## Computed transverse speed of sound, formation energy, effective hole mass and elastic constant C33 for a set of crystals that contain sodium

For 10 crystals that contain sodium, the transverse speed of sound, formation energy, effective hole mass and elastic constant C33 were calculated with LDA. The program used was SIESTA 5.4.2. The table below shows the results.

\begin{tabular}{lrrrr}
\hline
crystal & transverse speed of sound (km/s) & formation energy (eV/atom) & hole mass (mₑ) & C33 (GPa) \\
\hline
NaTaO2 (P6\_3/mmc) & 3.7 & -2.6861 & 0.606 & 287.99 \\
NaLi5As2 (P3m1) & 3.3 & -0.7115 & 0.488 & 73.95 \\
NaLiBr2 (P4/mmm) & 2.2 & -1.8603 & 0.832 & 61.15 \\
NaLiTaNbO6 (R3) & 3.6 & -3.0142 & 2.333 & 245.71 \\
NaLiCl2 (P4/mmm) & 3.1 & -2.0505 & 1.100 & 74.38 \\
NaCuS (P4/nmm) & 2.9 & -0.8133 & 0.371 & 102.29 \\
NaLi5Bi2 (P3m1) & 2.1 & -0.5443 & 0.219 & 60.93 \\
BaNa2S2 (P-3m1) & 2.7 & -1.7411 & 0.886 & 65.35 \\
Na3Sb (P6\_3/mmc) & 2.2 & -0.4837 & 0.214 & 54.19 \\
NaCaP (P-62m) & 3.9 & -0.8944 & 0.422 & 108.82 \\
\hline
\end{tabular}

NaTaO2 has the highest elastic constant C33, 287.99 GPa. Na3Sb has the lowest, 54.19 GPa. The table shows a tendency for the transverse speed of sound to increase with the elastic constant C33. Some crystals do not fit this tendency. Compare NaCuS and NaLi5As2. NaCuS has the higher elastic constant C33, 102.29 GPa against 73.95 GPa. Its transverse speed of sound, however, is lower: 2.9 km/s against 3.3 km/s.